Listed here are the maximum atomic spin moments of 11 crystals of space group Imma, as obtained from PBE calculations run in VASP. The crystal structures had been relaxed with PBEsol before these calculations. Unlike the other columns, the mean atomic mass is taken from the formula, not from the calculations.

| crystal | max. spin moment of an atom (μB) | mean atomic mass (u) |
|---|---|---|
| LiVCuO4 | 0.6 | 26 |
| NiCuO4 | 0.3 | 31 |
| LiVGaS4 | 1.0 | 37 |
| YVO3 | 1.8 | 38 |
| SrRuO3 | 1.3 | 47 |
| LaVO3 | 1.7 | 48 |
| AlCoCu | 1.0 | 50 |
| LuVO3 | 1.8 | 55 |
| MnFe2Co | 2.5 | 56 |
| FeCo | 2.6 | 57 |
| CoCu | 1.7 | 61 |

Of the crystals in the table, FeCo has the largest maximum atomic spin moment (2.6 μB) and NiCuO4 the smallest (0.3 μB). As a rule, the mean atomic mass is higher where the maximum atomic spin moment is larger, though the rule is not strict.

One exception is YVO3. Its maximum atomic spin moment is larger than that of AlCoCu (1.8 μB against 1.0 μB), and still its mean atomic mass, at 38 u, is lower than that of AlCoCu, at 50 u. We also find the tendency broken for LuVO3 relative to CoCu. Even though the maximum atomic spin moment of LuVO3 is larger (1.8 μB, against 1.7 μB for CoCu), the computed mean atomic mass of LuVO3, 55 u, is lower than the 61 u obtained for CoCu. If we separate the 4 crystals that contain copper from the rest, their mean maximum atomic spin moment is 0.9 μB, against 1.8 μB for the rest.